## Results for films that contain magnesium: surface energy and mean nearest-neighbour distance

We calculated the surface energy and mean nearest-neighbour distance of 10 films that contain magnesium with SevenNet-0+D3(BJ) as implemented in SevenNet 0.13.0, and the values are collected in the table.

| crystal | crystal structure | film | surface energy (J/m²) | mean nearest-neighbour distance (Å) |
|---|---|---|---|---|
| MgHgTe2(11-20) | R3m | 4.6 Å | 0.3 | 2.747 |
| MgSe(110) | zinc blende | 10.5 Å | 0.7 | 2.528 |
| Mg2ZnCdS4(11-20) | P3m1 | 6.0 Å | 0.7 | 2.372 |
| MgSnP2(110) | I-42d | 8.4 Å | 0.8 | 2.486 |
| Mg6SiGe2(100) | Immm | 6.8 Å | 1.0 | 2.714 |
| MgZn2O3(100) | Cmc2_1 | 9.7 Å | 1.2 | 1.946 |
| MgO(001) | rock salt | 8.3 Å | 1.3 | 2.095 |
| MgSiN2(11-20) | P3m1 | 7.8 Å | 1.4 | 1.774 |
| MgZnO2(101) | I4_1/amd | 7.7 Å | 1.6 | 2.038 |
| MgZr2O5(001) | Cmcm | 10.4 Å | 1.7 | 1.989 |

Of the crystals in the table, MgHgTe2(11-20) had the largest mean nearest-neighbour distance (2.747 Å) and MgSiN2(11-20) the smallest mean nearest-neighbour distance (1.774 Å). The mean nearest-neighbour distance tended to be smaller where the surface energy was higher, with some exceptions. Compared with Mg2ZnCdS4(11-20), Mg6SiGe2(100) had a higher surface energy (1.0 J/m² against 0.7 J/m²) but a larger mean nearest-neighbour distance (2.714 Å against 2.372 Å), contrary to the trend.